Calculated mean nearest-neighbour distance, minimum direct gap and formation energy for crystals that contain lead

This table gives computed mean nearest-neighbour distance, minimum direct gap and formation energy for 16 crystals that contain lead. The calculations used LDA as implemented in VASP. Unlike the other columns, the mean atomic mass comes from the formula.

\begin{tabular}{lrrrr}
\hline
crystal & mean nearest-neighbour distance (Å) & mean atomic mass (u) & minimum direct gap (eV) & formation energy (eV/atom) \\
\hline
LiLaTi4Pb2O12 (I4/mmm) & 2.08 & 47.19 & 1.944 & -3.0342 \\
Sr2ZrPbO6 (P4/mmm) & 2.22 & 56.97 & 2.407 & -2.8262 \\
HfTiPb2O6 (Pmm2) & 2.03 & 73.68 & 2.219 & -2.7952 \\
HfTiPb2O6 (P4/m) & 2.10 & 73.68 & 2.046 & -2.7828 \\
Sr2TiPbO6 (Fm-3m) & 2.13 & 52.63 & 2.073 & -2.7723 \\
HfTi2Pb3O9 (Pmm2) & 2.02 & 69.32 & 2.137 & -2.7552 \\
RbNaPb2F6 (P4/mmm) & 2.44 & 63.68 & 3.275 & -2.4909 \\
ZnPbF4 (Cmmm) & 2.07 & 58.10 & 3.431 & -2.4184 \\
TiSnPb2O6 (I4/m) & 2.09 & 67.70 & 2.314 & -2.2110 \\
CsPbCl3 (Pnma) & 2.90 & 89.29 & 3.222 & -1.6797 \\
CsLiPb2Cl6 (P4/mmm) & 2.97 & 76.70 & 1.557 & -1.4052 \\
KPbIBrCl (Pmmm) & 3.09 & 97.71 & 0.928 & -1.3402 \\
MgPbSe2 (P3m1) & 2.63 & 97.36 & 1.347 & -0.7058 \\
Zn4PbSe5 (Imm2) & 2.46 & 86.36 & 1.378 & -0.5376 \\
Pb4Te2SeS (C2/m) & 3.02 & 149.38 & 0.323 & -0.4556 \\
PbS (zinc blende) & 2.81 & 119.63 & 1.013 & -0.3203 \\
\hline
\end{tabular}

A higher formation energy usually goes with a higher mean atomic mass in this set. The trend does not hold for ZnPbF4 and HfTiPb2O6 (Pmm2). ZnPbF4 has a formation energy of -2.4184 eV/atom, which is higher than the -2.7952 eV/atom of HfTiPb2O6 (Pmm2). Its mean atomic mass of 58.10 u is still lower than the 73.68 u of HfTiPb2O6 (Pmm2).